Calculated formation energy, density and effective electron mass for crystals of space group C2/c

We calculated formation energy, density and effective electron mass for 8 crystals of space group C2/c. The method was PBE, and the program was VASP.

| crystal | formation energy (eV/atom) | density (g/cm³) | electron mass (mₑ) |
|---|---|---|---|
| Si5Sn3 | 0.11 | 4.005 | 0.151 |
| Zn2As3I | -0.25 | 5.484 | 0.241 |
| Cu2PbO2 | -0.71 | 7.709 | 0.433 |
| Sc3AlInN5 | -1.25 | 5.119 | 0.646 |
| MgZnGe2O6 | -1.85 | 4.719 | 0.309 |
| Na4B2O5 | -2.10 | 2.474 | 0.521 |
| Li2HfO3 | -2.84 | 6.553 | 0.720 |
| ZrHf3O8 | -3.49 | 9.237 | 0.962 |

Sorting by the effective electron mass roughly sorts the crystals by the formation energy in reverse. Cu2PbO2 and MgZnGe2O6 go against the tendency. The effective electron mass is larger for Cu2PbO2, at 0.433 mₑ against 0.309 mₑ. Its formation energy is still higher, at -0.71 eV/atom against -1.85 eV/atom. For the 5 crystals that contain oxygen, the mean formation energy is -2.20 eV/atom. For the rest it is -0.46 eV/atom.